The density of states near the Fermi level and net spin moment per atom of 21 crystals that contain palladium are given in the table. All of them were obtained from calculations with WC in SIESTA. For the crystal structures, a relaxation with another method, PBEsol, was done first.

<table>
<tr><th>crystal</th><th>DOS within 0.2 eV of the Fermi level (states/eV per atom)</th><th>net moment per atom (μB)</th></tr>
<tr><td>Co3Pd (R-3m)</td><td>1.10</td><td>1.36</td></tr>
<tr><td>CoCuPd (P-3m1)</td><td>0.93</td><td>0.64</td></tr>
<tr><td>NiPd (C2/m)</td><td>1.51</td><td>0.54</td></tr>
<tr><td>Fe3Ni2Pd (C2/m)</td><td>0.81</td><td>1.61</td></tr>
<tr><td>Fe3Pd (Immm)</td><td>0.76</td><td>2.14</td></tr>
<tr><td>Ni2PdPt (C2/m)</td><td>1.48</td><td>0.51</td></tr>
<tr><td>Fe2CoPd2 (I4mm)</td><td>0.65</td><td>1.57</td></tr>
<tr><td>Mn3Pd3AsP2 (P-6)</td><td>0.65</td><td>1.16</td></tr>
<tr><td>Ni3Pd4 (R-3m)</td><td>1.61</td><td>0.50</td></tr>
<tr><td>Co4NiPd3 (Amm2)</td><td>1.01</td><td>1.09</td></tr>
<tr><td>FePd (R-3m)</td><td>0.85</td><td>1.59</td></tr>
<tr><td>Co6Pd (C2/m)</td><td>1.03</td><td>1.48</td></tr>
<tr><td>Fe3Co2Pd (P4/mmm)</td><td>0.64</td><td>2.01</td></tr>
<tr><td>CoPd6Pt (R-3m)</td><td>1.40</td><td>0.38</td></tr>
<tr><td>Ni3Pd (Imm2)</td><td>1.94</td><td>0.58</td></tr>
<tr><td>MnPd2Sb (Heusler)</td><td>0.39</td><td>1.08</td></tr>
<tr><td>CoNiPd2 (Pmm2)</td><td>1.04</td><td>0.81</td></tr>
<tr><td>Co3Pd (Imm2)</td><td>0.90</td><td>1.38</td></tr>
<tr><td>Ni3Pd (R-3m)</td><td>1.61</td><td>0.58</td></tr>
<tr><td>Ni6PdPt (P4/mmm)</td><td>1.56</td><td>0.60</td></tr>
<tr><td>Co2Ni2PdPt3 (P4mm)</td><td>1.26</td><td>0.83</td></tr>
</table>

The net spin moment per atom and the density of states near the Fermi level mostly move in opposite directions here, with a larger net spin moment per atom usually meaning a lower density of states near the Fermi level. An example that does not fit is FePd, whose net spin moment per atom of 1.59 μB is larger than the 1.08 μB of MnPd2Sb, while its density of states near the Fermi level, at 0.85 states/eV per atom, is higher than the 0.39 states/eV per atom of MnPd2Sb. Likewise, Ni3Pd (Imm2) has a larger net spin moment per atom than CoPd6Pt (0.58 μB and 0.38 μB), but the density of states near the Fermi level of Ni3Pd (Imm2) is higher than that of CoPd6Pt, with 1.94 states/eV per atom against 1.40 states/eV per atom. Averaged over the 5 crystals that contain iron, the net spin moment per atom is 1.78 μB. For the remaining crystals the mean is 0.84 μB.